**Calculated defect formation energy and density of states near the Fermi level of point defects in crystals that contain aluminium**

This table summarizes calculated values of defect formation energy and density of states near the Fermi level for 7 point defects in crystals that contain aluminium. Each value comes from PBEsol, as implemented in GPAW 26.7.0.

| crystal | crystal structure | defect | defect formation energy (eV) | DOS within 0.4 eV of the Fermi level (states/eV per atom) |
|---|---|---|---|---|
| TaNbAl6 | Cmmm | Nb-on-Ta antisite, −0.75% biaxial strain in the (010) plane, cell of 32 atoms | -0.429 | 0.2 |
| Al5W | P6_322 | Al vacancy (site 2 of 3), cell of 35 atoms | 1.944 | 0.3 |
| Al2NiRu | Heusler | Ru-on-Ni antisite, cell of 32 atoms | -0.444 | 0.3 |
| Al4CuPt | I422 | Cu-on-Al antisite, cell of 24 atoms | 0.764 | 0.4 |
| Al5Cu | P-3m1 | Cu-on-Al antisite (site 3 of 3), cell of 24 atoms | -0.048 | 0.4 |
| Zr5Al2C3 | R-3m | Al vacancy, cell of 29 atoms | 2.664 | 0.4 |
| TiAl2Mo3C2 | P3m1 | Ti vacancy, cell of 31 atoms | 4.565 | 0.5 |

- On the whole, the defect formation energy is higher where the density of states near the Fermi level is higher, although the trend is not strict.
- An example of an exception is provided by the Cu-on-Al antisite in Al5Cu and the Al vacancy in Al5W. The density of states near the Fermi level is higher for the Cu-on-Al antisite in Al5Cu (0.4 states/eV per atom) than for the Al vacancy in Al5W (0.3 states/eV per atom), but the defect formation energy is lower for the Cu-on-Al antisite in Al5Cu, at -0.048 eV against 1.944 eV.
- Of all entries, the Ti vacancy in TiAl2Mo3C2 shows the highest defect formation energy and the Ru-on-Ni antisite in Al2NiRu the lowest.

These energies describe neutral defects and are referred to the pure elements as the source and sink of atoms.